## Calculated maximum atomic spin moment and gap between filled and empty levels: point defects in crystals that contain oxygen

The table lists maximum atomic spin moment and gap between filled and empty levels for 9 point defects in crystals that contain oxygen. All values were calculated with PBE+rVV10L in VASP 6.6.1. The structures used here come from an earlier relaxation with r2SCAN.

```
crystal	crystal structure	defect	max. spin moment of an atom (μB)	gap between filled and empty levels (eV)
WO3	ReO3 type	N-doped, cell of 32 atoms	0.4	0.00
TaAlO4	Pbcn	W-doped, cell of 48 atoms	0.7	0.00
LuScAl2O6	P-3m1	Cl-doped, cell of 30 atoms	0.2	0.00
Mg2SiSnO6	R3	Ga-doped, cell of 40 atoms	0.1	0.00
SiGe3O8	C2/m	Ge vacancy (site 1 of 2), cell of 47 atoms	0.5	0.00
YScTa2O8	P2	12.5% F	0.3	0.03
SiGeO4	C2	12.5% Al	0.2	0.05
HfTiO4	P2_1/m	Ti vacancy, cell of 23 atoms	0.7	0.39
NaReO4	I4_1/a	6.25% N	0.5	0.46
```

In this table the gap between filled and empty levels and the maximum atomic spin moment show no clear relation. Crystals that contain silicon number 3. Their maximum atomic spin moment averages 0.3 μB. The rest average 0.5 μB.